Calculated band gap and formation energy for crystals of space group Fdd2

For 10 crystals of space group Fdd2 I calculated the band gap and formation energy with r2SCAN, using GPAW 26.7.0. The results are in the table. The mean atomic mass was not a result of the calculations but followed from the formula.

```json
[
  {"crystal": "WSiGe", "band gap (eV)": 0.0, "mean atomic mass (u)": 95, "formation energy (eV/atom)": 0.0786},
  {"crystal": "Hf2Al3", "band gap (eV)": 0.0, "mean atomic mass (u)": 88, "formation energy (eV/atom)": -0.4858},
  {"crystal": "Sr3As4", "band gap (eV)": 0.9, "mean atomic mass (u)": 80, "formation energy (eV/atom)": -1.1540},
  {"crystal": "Nb3AsP2", "band gap (eV)": 0.0, "mean atomic mass (u)": 69, "formation energy (eV/atom)": -0.9997},
  {"crystal": "P2Se5", "band gap (eV)": 0.8, "mean atomic mass (u)": 65, "formation energy (eV/atom)": 0.0644},
  {"crystal": "Sr3P4", "band gap (eV)": 1.1, "mean atomic mass (u)": 55, "formation energy (eV/atom)": -1.1494},
  {"crystal": "TiSiGe", "band gap (eV)": 0.0, "mean atomic mass (u)": 50, "formation energy (eV/atom)": -0.4395},
  {"crystal": "HfP2S6", "band gap (eV)": 2.7, "mean atomic mass (u)": 48, "formation energy (eV/atom)": -0.8227},
  {"crystal": "ZrP2S6", "band gap (eV)": 2.4, "mean atomic mass (u)": 38, "formation energy (eV/atom)": -0.8244},
  {"crystal": "P2O5", "band gap (eV)": 6.6, "mean atomic mass (u)": 20, "formation energy (eV/atom)": -2.0193}
]
```

For the 6 crystals that contain phosphorus, the band gap averaged 2.3 eV, compared with 0.2 eV for the remaining ones. There was a general tendency for a higher mean atomic mass to go with a smaller band gap. One exception was Sr3As4: its mean atomic mass was higher than that of TiSiGe (80 u against 50 u), yet its band gap was larger (0.9 eV against 0.0 eV).